What follows is a table of 16 crystals of space group C2/m together with their transverse speed of sound, shear modulus, maximum zone-centre phonon frequency without LO shift and Poisson's ratio. The values are not measured but calculated, using MACE-MPA-0 as implemented in MACE 0.3.16.

| crystal | transverse speed of sound (km/s) | shear modulus (GPa) | max. phonon at Γ, no LO shift (cm⁻¹) | Poisson's ratio |
|---|---|---|---|---|
| Mg2ZnHg3O6 | 1.87 | 28 | 626.33 | 0.3581 |
| CdCu2SnO4 | 2.25 | 30 | 586.16 | 0.3545 |
| Cd2GeSn2O8 | 2.46 | 36 | 699.32 | 0.3520 |
| Cs2NaCuO2 | 1.27 | 6 | 607.88 | 0.3324 |
| CoNi2Pt | 2.81 | 99 | 237.60 | 0.3019 |
| Zr2Hf4NbN7 | 3.38 | 125 | 508.15 | 0.2973 |
| CaZnO2 | 3.35 | 52 | 477.20 | 0.2965 |
| Sr4CoCuN4 | 2.47 | 29 | 720.37 | 0.2958 |
| Hf5TiN6 | 3.28 | 134 | 490.89 | 0.2920 |
| Zr4Cr3N7 | 3.94 | 106 | 513.21 | 0.2914 |
| ZnTl2SiS4 | 1.55 | 14 | 368.90 | 0.2861 |
| Zr7HfN8 | 4.02 | 128 | 485.56 | 0.2832 |
| Li2ScSbS4 | 2.85 | 27 | 302.17 | 0.2709 |
| Ca4CSI2 | 2.60 | 24 | 342.19 | 0.2382 |
| Y3Sc2InN6 | 4.50 | 116 | 565.04 | 0.2199 |
| Zr2NbAl9 | 4.77 | 99 | 377.13 | 0.1858 |

The shear modulus and the transverse speed of sound tend to go together: where the shear modulus is higher, the transverse speed of sound is mostly higher as well. Compare Hf5TiN6 and Zr2NbAl9. Although the shear modulus of Hf5TiN6 is higher (134 GPa against 99 GPa), its transverse speed of sound (3.28 km/s) is lower than the 4.77 km/s of Zr2NbAl9. The transverse speeds of sound range from 1.27 km/s for Cs2NaCuO2 up to 4.77 km/s for Zr2NbAl9.